Below, the work function, density of states near the Fermi level and surface energy of 8 films that contain germanium are shown. These values were obtained from PBEsol calculations in CP2K 2026.2.

```json
[
  {"crystal": "Hf3Ge2(100)", "crystal structure": "P4/mbm", "film": "10.7 Å", "work function (eV)": 4.0, "DOS within 0.2 eV of the Fermi level (states/eV per atom)": 0.8, "surface energy (J/m²)": 2.38},
  {"crystal": "TiNbGe4(110)", "crystal structure": "F222", "film": "8.6 Å", "work function (eV)": 4.2, "DOS within 0.2 eV of the Fermi level (states/eV per atom)": 0.7, "surface energy (J/m²)": 1.95},
  {"crystal": "MoSiGe(110)", "crystal structure": "I4mm", "film": "11.5 Å", "work function (eV)": 4.3, "DOS within 0.2 eV of the Fermi level (states/eV per atom)": 0.5, "surface energy (J/m²)": 2.16},
  {"crystal": "Mo2Si3Ge(010)", "crystal structure": "Amm2", "film": "6.8 Å", "work function (eV)": 4.3, "DOS within 0.2 eV of the Fermi level (states/eV per atom)": 0.6, "surface energy (J/m²)": 2.28},
  {"crystal": "Ti2Si3Ge(100)", "crystal structure": "C2", "film": "8.4 Å", "work function (eV)": 4.3, "DOS within 0.2 eV of the Fermi level (states/eV per atom)": 0.5, "surface energy (J/m²)": 1.94},
  {"crystal": "NiPdGe2(010)", "crystal structure": "Pmc2_1", "film": "18.0 Å", "work function (eV)": 4.3, "DOS within 0.2 eV of the Fermi level (states/eV per atom)": 0.4, "surface energy (J/m²)": 1.69},
  {"crystal": "PtGe2(010)", "crystal structure": "Pnnm", "film": "15.5 Å", "work function (eV)": 4.4, "DOS within 0.2 eV of the Fermi level (states/eV per atom)": 0.4, "surface energy (J/m²)": 1.33},
  {"crystal": "Ni2SiGe(010)", "crystal structure": "Pmc2_1", "film": "11.3 Å", "work function (eV)": 4.4, "DOS within 0.2 eV of the Fermi level (states/eV per atom)": 0.5, "surface energy (J/m²)": 2.23}
]
```

When the crystals are compared, a higher density of states near the Fermi level is usually matched by a higher surface energy. One exception is TiNbGe4(110) compared with Ni2SiGe(010): TiNbGe4(110) has the higher density of states near the Fermi level of the two (0.7 states/eV per atom against 0.5 states/eV per atom), yet its surface energy is lower (1.95 J/m² against 2.23 J/m²).